Below are the density of states near the Fermi level, mean nearest-neighbour distance and density of 10 crystals that contain ruthenium. All values come from PBE calculations run in SIESTA.

```
crystal     structure  DOS within 0.2 eV of the Fermi level (states/eV per atom)  mean nearest-neighbour distance (Å)  density (g/cm³)
Ru3Mo      Cu3Au type                                                       0.96                                 2.73           11.563
LaRu2Ge2       I4/mmm                                                       0.49                                 2.65            8.382
NbRu             R-3m                                                       1.31                                 2.78           10.006
CoRuMo2        P4/mmm                                                       0.98                                 2.66           10.480
La2Ru2I      P6_3/mmc                                                       1.02                                 2.98            6.826
TaRuPb2O6      P4/mmm                                                       0.28                                 2.14            9.950
PtRuS4           Cmmm                                                       0.94                                 2.36            6.353
TiRu2BiO6          R3                                                       0.75                                 2.03            7.607
NiPtRu2          P2/m                                                       1.57                                 2.67           13.858
Al3Cu3Ru2       P-6m2                                                       0.46                                 2.47            6.680
```

Across the table, the mean nearest-neighbour distance tends to be larger in crystals whose density of states near the Fermi level is higher. PtRuS4 departs from this pattern relative to LaRu2Ge2. Its density of states near the Fermi level is higher, 0.94 states/eV per atom against 0.49 states/eV per atom, while its mean nearest-neighbour distance is smaller, 2.36 Å against 2.65 Å. Another case runs against the trend: TiRu2BiO6 has a higher density of states near the Fermi level than Al3Cu3Ru2 (0.75 states/eV per atom and 0.46 states/eV per atom), but the mean nearest-neighbour distance of TiRu2BiO6 is smaller, with 2.03 Å against 2.47 Å. NiPtRu2 has the highest density of states near the Fermi level, 1.57 states/eV per atom, while TaRuPb2O6 has the lowest, 0.28 states/eV per atom.